Calculated density, minimum direct gap and mean nearest-neighbour distance of crystals that contain niobium

Listed below are 14 crystals that contain niobium together with their density, minimum direct gap and mean nearest-neighbour distance, as calculated with LDA in GPAW. The mean atomic mass is included for reference. It comes from the formula, not from the calculations.

<table>
<tr><th>crystal</th><th>structure</th><th>density (g/cm³)</th><th>minimum direct gap (eV)</th><th>mean atomic mass (u)</th><th>mean nearest-neighbour distance (Å)</th></tr>
<tr><td>Li3NbO4</td><td>I-43m</td><td>4.15</td><td>4.1</td><td>22.2</td><td>1.952</td></tr>
<tr><td>NaNbO3</td><td>P4mm</td><td>4.56</td><td>2.6</td><td>32.8</td><td>1.999</td></tr>
<tr><td>ScNbO4</td><td>P2/c</td><td>5.04</td><td>3.8</td><td>33.6</td><td>1.912</td></tr>
<tr><td>Sr2NbAlO6</td><td>Fm-3m</td><td>5.71</td><td>3.1</td><td>39.1</td><td>2.063</td></tr>
<tr><td>LiNbS2</td><td>P6_3/mmc</td><td>4.54</td><td>1.6</td><td>41.0</td><td>2.470</td></tr>
<tr><td>KNbO2</td><td>P6_3/mmc</td><td>5.70</td><td>1.5</td><td>41.0</td><td>2.228</td></tr>
<tr><td>YNbSiGeS8</td><td>I-4m2</td><td>3.56</td><td>0.8</td><td>44.9</td><td>2.241</td></tr>
<tr><td>NaNbS2</td><td>P6_3/mmc</td><td>4.41</td><td>1.4</td><td>45.0</td><td>2.538</td></tr>
<tr><td>LaNbO4</td><td>P-4m2</td><td>6.84</td><td>2.0</td><td>49.3</td><td>2.135</td></tr>
<tr><td>NaNbSeS</td><td>P-6m2</td><td>5.22</td><td>0.9</td><td>56.7</td><td>2.585</td></tr>
<tr><td>NbCoSi</td><td>half-Heusler</td><td>7.06</td><td>1.1</td><td>60.0</td><td>2.396</td></tr>
<tr><td>NbAlPb2O6</td><td>Amm2</td><td>8.85</td><td>1.7</td><td>63.0</td><td>2.012</td></tr>
<tr><td>ScNbPb2O6</td><td>Amm2</td><td>8.14</td><td>2.7</td><td>64.8</td><td>2.003</td></tr>
<tr><td>NbFeSb</td><td>half-Heusler</td><td>9.06</td><td>1.3</td><td>90.2</td><td>2.526</td></tr>
</table>

The minimum direct gap and the mean nearest-neighbour distance broadly run against each other: where the minimum direct gap is larger, the mean nearest-neighbour distance is usually smaller. The tendency breaks down for NaNbS2 and YNbSiGeS8: NaNbS2 has the larger minimum direct gap of the two (1.4 eV against 0.8 eV), yet its mean nearest-neighbour distance (2.538 Å) is larger than that of YNbSiGeS8 (2.241 Å). In this set, no crystal exceeds NaNbSeS in mean nearest-neighbour distance (2.585 Å), and none falls below ScNbO4 (1.912 Å).